Films that contain phosphorus and their calculated ionisation energy and minimum direct gap

PBEsol calculations with SIESTA were performed for 9 films that contain phosphorus, and the resulting ionisation energy and minimum direct gap are given in the table. The crystal structures had been relaxed beforehand with PBE.

```
crystal,crystal structure,film,ionisation energy (eV),minimum direct gap (eV)
Ba3ZnP2S(110),P4/mmm,16.5 Å,2.82,0.554
LiP5(100),Pna2_1,5.3 Å,4.42,0.716
AlGa5P6(010),Cm,17.5 Å,5.23,1.400
MgSnP2(110),I-42d,8.4 Å,5.30,1.179
AlIn4SbP4(010),Cm,4.2 Å,5.34,1.765
Ga2In3AsP4(11-20),R3m,4.1 Å,5.37,1.999
Al2GaIn2P5(010),Cm,6.0 Å,5.41,0.743
Al5As2P3(100),–,"8 Å, As at the surface",5.46,1.303
Al2PN(11-20),R3m,3.4 Å,5.82,2.784
```

- The minimum direct gaps range from 0.554 eV for Ba3ZnP2S(110) to 2.784 eV for Al2PN(11-20).
- A larger minimum direct gap is generally accompanied by a higher ionisation energy, although the trend is not strict.
- One counterexample is found in AlGa5P6(010), whose minimum direct gap is larger than that of Al2GaIn2P5(010) (1.400 eV against 0.743 eV) while its ionisation energy is lower (5.23 eV against 5.41 eV).
- A similar exception is presented by AlIn4SbP4(010) and Al5As2P3(100). For AlIn4SbP4(010), a larger minimum direct gap was calculated (1.765 eV, compared with 1.303 eV for Al5As2P3(100)), but the ionisation energy obtained for AlIn4SbP4(010) (5.34 eV) is lower than that of Al5As2P3(100), which amounts to 5.46 eV.